The table contains 12 films that contain silicon. For each crystal it shows the density of states near the Fermi level and surface energy, calculated with PBE in ABINIT 10.8.3.

```
crystal          crystal structure    film  DOS within 0.2 eV of the Fermi level (states/eV per atom)  surface energy (J/m²)
SrSi2(110)                I4_1/amd   6.3 Å                                                      0.354                   0.65
BaSi(100)                     Cmcm  10.1 Å                                                      0.716                   0.75
CaAl2Si2(11-20)              P-3m1   6.2 Å                                                      0.268                   0.94
CoIrSi4(101)                P4/mmm   9.6 Å                                                      0.512                   1.20
TiIrSi2(100)                Pmn2_1   3.9 Å                                                      0.969                   1.44
ZrTiSi4(010)                  Amm2   7.2 Å                                                      0.701                   1.90
WSi2(101)                   I4/mmm  12.0 Å                                                      0.433                   2.10
MoSi2(001)                  I4/mmm   3.9 Å                                                      1.140                   2.27
TiVSi4(110)                   F222   8.1 Å                                                      0.670                   2.31
ZrSi(100)                     Pnma  14.0 Å                                                      0.543                   2.33
WMoSi4(100)                   C2/m  15.7 Å                                                      0.310                   2.40
W2MoSi6(110)                  Fmmm   3.9 Å                                                      0.576                   2.44
```

For these crystals, the density of states near the Fermi level and the surface energy are not related in any obvious way. MoSi2(001) has the highest density of states near the Fermi level, 1.140 states/eV per atom. CaAl2Si2(11-20) has the lowest, 0.268 states/eV per atom.